**The volumes per atom of crystals that contain cobalt**

Below you will find 11 crystals that contain cobalt. Their volumes per atom were calculated with EAM, and LAMMPS was the program used. The column with the mean atomic mass is worked out from the formula and is not an output of the calculations.

\begin{tabular}{lrrr}
\hline
crystal & structure & mean atomic mass (u) & volume per atom (Å³) \\
\hline
CoNi2Pd2 & R3m & 78 & 12.8 \\
Fe2Co2Ni2PdPt & R3m & 81 & 12.1 \\
Fe3Co3Pd & R3 & 64 & 11.9 \\
Co6NiPd & Pmn2\_1 & 65 & 11.7 \\
Fe3CoNiPt & Amm2 & 80 & 11.6 \\
Fe5Co6NiPt2 & P4mm & 77 & 11.5 \\
FeCoNi2 & R3m & 58 & 11.3 \\
Co5NiCu2 & P2/m & 60 & 11.3 \\
CoNi2Cu & Pmm2 & 60 & 11.2 \\
FeCo9 & Amm2 & 59 & 11.2 \\
FeCoNi2 & Pmm2 & 58 & 11.1 \\
\hline
\end{tabular}

Looking down the column, CoNi2Pd2 has the largest volume per atom in the table (12.8 Å³), while FeCoNi2 (Pmm2) has the smallest (11.1 Å³). As a general pattern, the volume per atom tends to be larger where the mean atomic mass is higher. Some crystals may not follow it.

Looking closely, Fe3CoNiPt and Fe3Co3Pd do not fit the pattern. The mean atomic mass is 80 u for Fe3CoNiPt and 64 u for Fe3Co3Pd, while the volume per atom is 11.6 Å³ for Fe3CoNiPt and 11.9 Å³ for Fe3Co3Pd, so the volume per atom of Fe3CoNiPt is smaller. Likewise, comparing CoNi2Cu and FeCoNi2 (R3m) shows that the tendency does not always hold. The mean atomic mass is higher for CoNi2Cu (60 u) than for FeCoNi2 (R3m) (58 u), but the volume per atom is smaller for CoNi2Cu (11.2 Å³) than for FeCoNi2 (R3m) (11.3 Å³). The 4 crystals that contain palladium have a mean volume per atom of 12.1 Å³. For the others, the mean is 11.3 Å³.